### Table of crystals of space group P4mm with densities

Below are 8 crystals of space group P4mm. Their densities were calculated with PBE. The program was VASP. The mean atomic mass is not a result of the calculations. It follows from the formula.

| crystal | mean atomic mass (u) | density (g/cm³) |
|---|---|---|
| GeSb3Te | 113 | 6.4 |
| Sn2H3Br | 53 | 5.2 |
| Zn2CdTe3 | 104 | 4.7 |
| NbSnSe4 | 88 | 4.4 |
| CsI | 130 | 4.2 |
| Be3Te2Se | 60 | 4.2 |
| Cs3PtSi | 124 | 3.3 |
| KAl3O | 27 | 1.9 |

The density ranges from 1.9 g/cm³ for KAl3O to 6.4 g/cm³ for GeSb3Te. Compare the mean atomic mass with the density. No clear pattern appears.